For this part of the work we calculated the density of states near the Fermi level and work function of 17 films with (110) faces, using r2SCAN+rVV10 as implemented in VASP 6.6.1, and the results are collected in the table below. All calculations start from structures that had previously been relaxed with PBEsol.

```json
[
  {"crystal": "Ti4CuAg(110)", "crystal structure": "P4/mmm", "film": "6.2 Å", "DOS within 0.2 eV of the Fermi level (states/eV per atom)": 1.6, "work function (eV)": 4.1},
  {"crystal": "SrCd(110)", "crystal structure": "–", "film": "11 Å, Sr at the surface", "DOS within 0.2 eV of the Fermi level (states/eV per atom)": 0.9, "work function (eV)": 3.0},
  {"crystal": "MnRh(110)", "crystal structure": "CsCl type", "film": "12.7 Å", "DOS within 0.2 eV of the Fermi level (states/eV per atom)": 0.8, "work function (eV)": 4.5},
  {"crystal": "ScAg(110)", "crystal structure": "CsCl type", "film": "12.0 Å", "DOS within 0.2 eV of the Fermi level (states/eV per atom)": 0.8, "work function (eV)": 3.8},
  {"crystal": "FeNi(110)", "crystal structure": "P4/mmm", "film": "8.7 Å", "DOS within 0.2 eV of the Fermi level (states/eV per atom)": 0.8, "work function (eV)": 4.7},
  {"crystal": "Al2CoRu(110)", "crystal structure": "P4/mmm", "film": "10.3 Å", "DOS within 0.2 eV of the Fermi level (states/eV per atom)": 0.7, "work function (eV)": 4.9},
  {"crystal": "TiRu(110)", "crystal structure": "–", "film": "9 Å, Ti at the surface", "DOS within 0.2 eV of the Fermi level (states/eV per atom)": 0.6, "work function (eV)": 4.7},
  {"crystal": "TiFeRu2(110)", "crystal structure": "–", "film": "9 Å, Fe at the surface", "DOS within 0.2 eV of the Fermi level (states/eV per atom)": 0.6, "work function (eV)": 4.6},
  {"crystal": "NbAlRu2(110)", "crystal structure": "Heusler", "film": "8.7 Å", "DOS within 0.2 eV of the Fermi level (states/eV per atom)": 0.5, "work function (eV)": 4.6},
  {"crystal": "TiAlRu2(110)", "crystal structure": "–", "film": "9 Å, Al at the surface", "DOS within 0.2 eV of the Fermi level (states/eV per atom)": 0.5, "work function (eV)": 4.7},
  {"crystal": "La5Al3In2Ge5(110)", "crystal structure": "–", "film": "8 Å, In at the surface", "DOS within 0.2 eV of the Fermi level (states/eV per atom)": 0.5, "work function (eV)": 3.7},
  {"crystal": "LaAlGe(110)", "crystal structure": "–", "film": "8 Å, Al at the surface", "DOS within 0.2 eV of the Fermi level (states/eV per atom)": 0.5, "work function (eV)": 3.6},
  {"crystal": "ZrTiSi2Ge2(110)", "crystal structure": "F222", "film": "6.5 Å", "DOS within 0.2 eV of the Fermi level (states/eV per atom)": 0.5, "work function (eV)": 4.4},
  {"crystal": "Al4Ni3Pt(110)", "crystal structure": "P4/mmm", "film": "6.1 Å", "DOS within 0.2 eV of the Fermi level (states/eV per atom)": 0.4, "work function (eV)": 4.9},
  {"crystal": "NaBi(110)", "crystal structure": "P4/mmm", "film": "9.6 Å", "DOS within 0.2 eV of the Fermi level (states/eV per atom)": 0.4, "work function (eV)": 3.0},
  {"crystal": "Al4CuPt(110)", "crystal structure": "Cmme", "film": "8.9 Å", "DOS within 0.2 eV of the Fermi level (states/eV per atom)": 0.4, "work function (eV)": 4.6},
  {"crystal": "Ni2SiGe(110)", "crystal structure": "Pmc2_1", "film": "8.7 Å", "DOS within 0.2 eV of the Fermi level (states/eV per atom)": 0.3, "work function (eV)": 4.8}
]
```

On average, the work function is 4.8 eV among the 3 crystals that contain nickel, compared with 4.2 eV among the rest of the table. Knowing the density of states near the Fermi level of a crystal in this table tells us little about its work function.